The table lists 7 crystals of space group P6_3/mmc. For each one it gives the density of states near the Fermi level and maximum atomic spin moment. All values were calculated with PBEsol in FLEUR MaX-R8.1. Structure relaxation was a separate step. It used another method, PBE.

| crystal | DOS within 0.2 eV of the Fermi level (states/eV per atom) | max. spin moment of an atom (μB) |
|---|---|---|
| Ce3Al | 3.45 | 0.4 |
| Mn3Ga | 1.63 | 1.2 |
| Co3Ir | 1.26 | 1.5 |
| Co | 0.92 | 1.7 |
| Mn3Sn | 0.93 | 1.7 |
| MnSi | 0.82 | 2.4 |
| VHI | 1.24 | 2.5 |

Of all crystals in the table, Ce3Al has the highest density of states near the Fermi level (3.45 states/eV per atom). MnSi has the lowest density of states near the Fermi level (0.82 states/eV per atom). As a rule, a higher density of states near the Fermi level comes with a smaller maximum atomic spin moment. There may be exceptions.

Not all crystals follow it. VHI has a higher density of states near the Fermi level than Co, 1.24 states/eV per atom versus 0.92 states/eV per atom. Its maximum atomic spin moment, however, is larger: 2.5 μB versus 1.7 μB. Co3Ir and VHI have almost the same density of states near the Fermi level, 1.26 states/eV per atom and 1.24 states/eV per atom. Their maximum atomic spin moment differs clearly: 1.5 μB for Co3Ir, 2.5 μB for VHI.